Data set: densities of states near the Fermi level of crystals of space group Pm-3n

We calculate the densities of states near the Fermi level of 15 crystals of space group Pm-3n with PBE, running FLEUR, and collect the results in this table. Before these calculations, we relax all crystal structures with PBEsol. The mean atomic mass column needs only the formula of each crystal, not a calculation.

| crystal | mean atomic mass (u) | DOS within 0.2 eV of the Fermi level (states/eV per atom) |
|---|---|---|
| V3Ga | 55.64 | 1.8 |
| V3Au | 87.45 | 1.8 |
| Ti3Sb | 66.34 | 1.6 |
| Nb3In | 98.38 | 1.5 |
| Nb3Al | 76.43 | 1.5 |
| Nb3Sn | 99.36 | 1.4 |
| V3Ni | 52.88 | 1.4 |
| TiMo3 | 83.93 | 0.9 |
| Cr3Ge | 57.15 | 0.7 |
| Cr3Si | 46.02 | 0.7 |
| Cr3Ga | 56.43 | 0.7 |
| V3Ir | 86.26 | 0.6 |
| Mo3Si | 78.98 | 0.5 |
| AlMo3 | 78.71 | 0.4 |
| AlCu3 | 54.41 | 0.3 |

Knowing the density of states near the Fermi level of a crystal here tells little about its mean atomic mass. The 3 crystals that contain molybdenum have a mean density of states near the Fermi level of 0.6 states/eV per atom. The others average 1.2 states/eV per atom.